This table lists the gap between filled and empty levels and maximum atomic spin moment of 10 point defects in crystals that contain aluminium. We calculate all values with PBE+D3 in CP2K. The crystal structures come from an earlier relaxation with PBE.

| crystal | crystal structure | defect | gap between filled and empty levels (eV) | max. spin moment of an atom (μB) |
|---|---|---|---|---|
| AlSb | wurtzite | Al-on-Sb antisite, +1% biaxial strain in the (0001) plane, cell of 36 atoms | 0.000 | 0.00 |
| Al2Ga4P3N3 | P3m1 | P-on-Ga antisite (site 2 of 4), cell of 36 atoms | 0.000 | 0.00 |
| CaLaAlO4 | I4mm | Ca vacancy, cell of 34 atoms | 0.000 | 0.20 |
| Al2AsP | R3m | P vacancy, cell of 27 atoms | 0.000 | 0.23 |
| AlAs | wurtzite | As vacancy, cell of 47 atoms | 0.105 | 0.53 |
| Al3GaO6 | R3 | Ga vacancy, cell of 39 atoms | 0.000 | 0.56 |
| Al5AsP4 | R3m | Al vacancy (site 3 of 5), cell of 69 atoms | 0.086 | 0.56 |
| Al2P3H3O9 | P6_3/m | F-doped, cell of 34 atoms | 1.542 | 0.68 |
| AlIn2N3 | P3m1 | In vacancy (site 2 of 4), cell of 35 atoms | 0.040 | 0.82 |
| AlInO3 | R32 | 16.7% N | 0.569 | 0.82 |

The data show a tendency for the maximum atomic spin moment to follow the gap between filled and empty levels, so crystals with a larger gap between filled and empty levels mostly show a larger maximum atomic spin moment. The tendency does not hold for the As vacancy in AlAs and the In vacancy in AlIn2N3. Although the As vacancy in AlAs has a larger gap between filled and empty levels (0.105 eV, against 0.040 eV for the In vacancy in AlIn2N3), its maximum atomic spin moment of 0.53 μB is smaller than the 0.82 μB of the In vacancy in AlIn2N3.